For 14 crystals that contain zinc, Poisson's ratio, elastic constant C44, shear modulus and minimum optical phonon frequency were calculated with SevenNet-0 in SevenNet 0.13.0 and are tabulated below.

```
crystal,structure,Poisson's ratio,C44 (GPa),shear modulus (GPa),min. optical phonon at Γ (cm⁻¹)
Ca3ZnS4,Pm-3m,0.29,27.9,32,-147
Zn2PBr,P-6m2,0.36,24.7,17,-127
Ca3ZnSe4,Pm-3m,0.29,21.4,25,-109
ZnCd3Te2Se2,P3m1,0.37,10.2,11,24
ZnHg2S3,P3m1,0.37,13.0,15,24
Zn3CdHgS5,R3m,0.35,16.2,21,25
ZnCd2HgS4,P3m1,0.36,13.8,16,27
Mg2Zn5CdO8,R3m,0.37,27.9,35,32
Zn4TeSe2S,P3m1,0.34,17.3,19,36
Mg2Zn3O5,I-4m2,0.35,67.1,41,93
YZnGaO4,R3m,0.34,61.2,51,95
Mg6ZnO7,I4/mmm,0.25,99.5,85,97
MgZn5O6,R3,0.36,37.8,40,101
VZn3,Cu3Au type,0.35,56.2,39,144
```

A higher minimum optical phonon frequency mostly goes with a higher shear modulus. This does not hold for ZnCd2HgS4 and Ca3ZnS4. Although ZnCd2HgS4 has the higher minimum optical phonon frequency (27 cm⁻¹ against -147 cm⁻¹), its shear modulus of 16 GPa is lower than the 32 GPa of Ca3ZnS4. Likewise, VZn3 has a higher minimum optical phonon frequency than YZnGaO4 (144 cm⁻¹ versus 95 cm⁻¹) but a lower shear modulus (39 GPa versus 51 GPa). Of all entries, VZn3 has the highest minimum optical phonon frequency, at 144 cm⁻¹, and Ca3ZnS4 the lowest, at -147 cm⁻¹. Mean minimum optical phonon frequency: 84 cm⁻¹ for the 5 crystals that contain oxygen, -11 cm⁻¹ for the others. Negative frequencies in the table denote imaginary modes, so the structure is not stable in this form.